**Table of Debye temperature and elastic constant C11 for crystals of two elements**

Listed here are 11 crystals of two elements together with their Debye temperature and elastic constant C11, as calculated in LAMMPS at the EAM level.

| crystal | structure | elastic Debye temperature (K) | C11 (GPa) |
|---|---|---|---|
| Ag5Au4 | I4/mmm | 196 | 172.96 |
| AgAu4 | R-3m | 171 | 203.63 |
| Fe5Pd | P-3m1 | 314 | 204.33 |
| AgAu | P4/mmm | 199 | 211.42 |
| FeCu3 | P4/mmm | 320 | 223.03 |
| Ta2Co | I4/mcm | 244 | 229.36 |
| Ta7Ni6 | R-3m | 232 | 233.29 |
| CoCu3 | R-3m | 362 | 233.83 |
| Fe4Co3 | R-3m | 319 | 239.29 |
| Ni5Pd | P-3m1 | 376 | 269.69 |
| TaMo | CsCl type | 328 | 312.36 |

The highest elastic constant C11 here belongs to TaMo (312.36 GPa), and the lowest to Ag5Au4 (172.96 GPa). The Debye temperature and the elastic constant C11 tend to go up and down together across the table. Ta7Ni6 and Fe5Pd run against this trend. The elastic constant C11 of Ta7Ni6 is higher (233.29 GPa versus 204.33 GPa), while its Debye temperature is lower (232 K versus 314 K). Crystals that contain gold, of which there are 3, have a mean elastic constant C11 of 196.00 GPa. The rest average 243.15 GPa.